**Crystals of space group Pmm2: degree of spin polarisation near the Fermi level, density of states near the Fermi level, net spin moment per atom and density**

The table below lists the degree of spin polarisation near the Fermi level, density of states near the Fermi level, net spin moment per atom and density of 8 crystals of space group Pmm2, all calculated with PBEsol in VASP 6.6.1.

```
crystal,degree of spin polarisation (%),DOS within 0.2 eV of the Fermi level (states/eV per atom),net moment per atom (μB),density (g/cm³)
Co6RhRu,10.3,1.13,1.10,10.3
NiAg2GeO4,22.6,0.30,0.08,7.3
Mn2FeCu4Pt,25.7,0.60,1.28,10.4
MnFeCo2Pd4,44.9,0.78,1.42,10.4
ZnFeCo2Ni4,57.7,0.87,0.96,9.2
FeCoNiPd,71.0,1.04,1.35,9.9
CoNi6Pd,78.2,1.59,0.74,9.8
TiFeSb2O6,83.9,0.23,0.40,5.7
```

A higher density mostly comes with a larger net spin moment per atom in this table, though not in every case. Exceptions exist. Take Co6RhRu: its density, 10.3 g/cm³, is higher than that of FeCoNiPd, 9.9 g/cm³. Yet its net spin moment per atom, 1.10 μB, is smaller than that of FeCoNiPd, 1.35 μB.